What the table holds is the surface energy and band gap of 8 films with (11-20) faces, and every value comes from an r2SCAN calculation run in the unnamed code.

| crystal | crystal structure | film | surface energy (J/m²) | band gap (eV) |
|---|---|---|---|---|
| MoC(11-20) | WC type | 8.7 Å | 3.6 | 0.000 |
| ZrTiVN3(11-20) | P3m1 | 7.6 Å | 2.5 | 0.000 |
| TaMoCN(11-20) | P-6m2 | 9.0 Å | 1.4 | 0.000 |
| Sc4GaPt3(11-20) | R-3m | 6.9 Å | 1.3 | 0.000 |
| LiNbO3(11-20) | R3c | 10.3 Å | 1.2 | 3.615 |
| Ag(11-20) | P6_3/mmc | 7.2 Å | 1.0 | 0.000 |
| AlInCu2O4(11-20) | P-3m1 | 6.2 Å | 0.8 | 0.716 |
| MgHfIn2O6(11-20) | P-3m1 | 3.5 Å | 0.7 | 2.570 |

On the whole, surface energy and band gap pull in opposite directions, in the sense that crystals whose surface energy is higher mostly have a smaller band gap. Take LiNbO3(11-20) and AlInCu2O4(11-20), though. The surface energy of LiNbO3(11-20) is higher, 1.2 J/m² to 0.8 J/m², but its band gap, at 3.615 eV, is larger than the 0.716 eV of AlInCu2O4(11-20). If we look down the surface energy column, MoC(11-20) has the highest surface energy, 3.6 J/m², while MgHfIn2O6(11-20) has the lowest surface energy, 0.7 J/m².